Tin-doped crystals: computed change in volume per atom and distance to the site's neighbours

I calculated the change in volume per atom and distance to the site's neighbours of 9 tin-doped crystals with r2SCAN in the unnamed code. The results are in the table.

| crystal | crystal structure | defect | change in volume (%) | mean distance to neighbours (Å) |
|---|---|---|---|---|
| In2SbAs | P-4m2 | Sn-doped, cell of 32 atoms | 1.3 | 2.7923 |
| In2AsP | R3m | Sn-doped, cell of 28 atoms | 1.7 | 2.7435 |
| GaAs | Pa-3 | Sn-doped, cell of 64 atoms | 1.1 | 2.6429 |
| Al2Ga2InSb5 | R3m | Sn-doped, cell of 40 atoms | 0.0 | 2.6426 |
| Pb2Bi2Te5 | Cm | Sn-doped, cell of 36 atoms | -0.7 | 3.1458 |
| GaIn2P3 | Imm2 | Sn-doped, cell of 30 atoms | 0.9 | 2.5850 |
| Si9Ge5 | R3m | Sn-doped, cell of 42 atoms | 1.2 | 2.5497 |
| Hf4CN2 | I-4m2 | Sn-doped, cell of 35 atoms | 1.0 | 2.4610 |
| Zr5Ge3 | P6_3/mcm | Sn-doped, cell of 32 atoms | 1.3 | 3.0211 |

Sn-doped In2AsP has the largest change in volume per atom in the table (1.7 %). The smallest change in volume per atom belongs to Sn-doped Pb2Bi2Te5 (-0.7 %). For this set, the change in volume per atom and the distance to the site's neighbours appear unrelated.